## Computed minimum direct gaps for crystals that contain oxygen

Calculations with PBEsol, performed in GPAW, provide the minimum direct gaps of the 13 crystals that contain oxygen shown below. Structural relaxation preceded the calculations and was carried out with PBE. The chemical formula fixes the mean atomic mass, so this quantity requires no calculation.

```
crystal    structure  minimum direct gap (eV)  mean atomic mass (u)
Li8HfO6          R-3                      5.4                    22
Mg3ZnO4         Cmmm                      3.1                    25
LiNbO3           R3c                      3.5                    30
Mg2VInO6          Cc                      2.2                    31
Si2GeSnO8       Cmm2                      2.1                    31
Y2ScAlO6          Cm                      3.7                    35
GeO2            Pbcn                      1.4                    35
HfTi3O8         Cmmm                      2.0                    38
YTaSi2O8       I-4m2                      3.4                    38
GeSn3O8         Cmmm                      0.5                    46
GeSnO3          C2/c                      1.6                    48
SrTi2PbO6      I-42m                      1.9                    49
SnO2          P6_222                      1.9                    50
```

Values of the minimum direct gap extend from 5.4 eV in the case of Li8HfO6 to 0.5 eV in the case of GeSn3O8. Crystals with a higher mean atomic mass generally have a smaller minimum direct gap. Against this tendency, the minimum direct gap of Y2ScAlO6 is larger than that of Mg3ZnO4, 3.7 eV as opposed to 3.1 eV, even though Y2ScAlO6 has the higher mean atomic mass of the two (35 u as opposed to 25 u). The 4 crystals that contain germanium have a mean minimum direct gap of 1.4 eV, compared with 3.0 eV for the rest.